Using PBEsol+U in VASP 6.6.1, we calculated the lattice parameter b, density of states near the Fermi level and lattice parameter a of 6 crystals of space group Cmmm that contain oxygen, and the results are listed below. The column for mean atomic mass is taken from the formula of each crystal, not from the calculations.

```json
[
  {"crystal": "ScWO4", "b (Å)": 6.96, "DOS within 0.2 eV of the Fermi level (states/eV per atom)": 0.35, "mean atomic mass (u)": 49, "a (Å)": 6.6678},
  {"crystal": "VRuO4", "b (Å)": 6.64, "DOS within 0.2 eV of the Fermi level (states/eV per atom)": 0.56, "mean atomic mass (u)": 36, "a (Å)": 6.5404},
  {"crystal": "LuWO4", "b (Å)": 6.85, "DOS within 0.2 eV of the Fermi level (states/eV per atom)": 0.47, "mean atomic mass (u)": 70, "a (Å)": 6.7351},
  {"crystal": "NbMoO4", "b (Å)": 7.01, "DOS within 0.2 eV of the Fermi level (states/eV per atom)": 0.49, "mean atomic mass (u)": 42, "a (Å)": 6.9712},
  {"crystal": "TaNbO4", "b (Å)": 6.98, "DOS within 0.2 eV of the Fermi level (states/eV per atom)": 0.46, "mean atomic mass (u)": 56, "a (Å)": 6.9768},
  {"crystal": "LaWO4", "b (Å)": 7.15, "DOS within 0.2 eV of the Fermi level (states/eV per atom)": 0.39, "mean atomic mass (u)": 64, "a (Å)": 7.1397}
]
```

On the whole, lattice parameter a and lattice parameter b go together here: where the lattice parameter a is larger, the lattice parameter b is usually larger too. Counterexample: LuWO4, lattice parameter a 6.7351 Å, lattice parameter b 6.85 Å, against ScWO4, lattice parameter a 6.6678 Å, lattice parameter b 6.96 Å. The lattice parameter a is larger for LuWO4, the lattice parameter b smaller. The largest lattice parameter a in the table belongs to LaWO4 (7.1397 Å). The smallest lattice parameter a belongs to VRuO4 (6.5404 Å).